Point defects in crystals that contain oxygen: maximum atomic spin moment and gap between filled and empty levels

Calculated values of the maximum atomic spin moment and gap between filled and empty levels are reported here for 9 point defects in crystals that contain oxygen. All calculations used r2SCAN0 as implemented in the unnamed plane-wave code. The geometries were not optimised in these runs but taken from relaxations performed with PBE.

```
crystal    crystal structure                             defect  max. spin moment of an atom (μB)  gap between filled and empty levels (eV)
AlFe2BiO6                 R3  Li interstitial, cell of 41 atoms                               4.0                                       2.0
LiCrO2                  C2/m          F-doped, cell of 32 atoms                               2.7                                       1.8
Ba2HfTiO6               Amm2          N-doped, cell of 40 atoms                               0.7                                       3.7
ZrTiPb2O6               P4mm          N-doped, cell of 40 atoms                               0.6                                       0.0
Sc2P3H3O9             P6_3/m       Sc vacancy, cell of 33 atoms                               0.6                                       2.8
CsNaH2O2                  Pm       Na vacancy, cell of 47 atoms                               0.3                                       1.0
Al2GaInO6                 Cm         Hg-doped, cell of 30 atoms                               0.2                                       1.9
Ti2N2O                Cmc2_1        N vacancy, cell of 29 atoms                               0.2                                       1.7
Sc2ZnGeO6                 R3                            4.17% F                               0.2                                       2.5
```

The largest gap between filled and empty levels in the table belongs to N-doped Ba2HfTiO6 (3.7 eV). The smallest belongs to N-doped ZrTiPb2O6 (0.0 eV). Within this set, the maximum atomic spin moment shows no consistent dependence on the gap between filled and empty levels.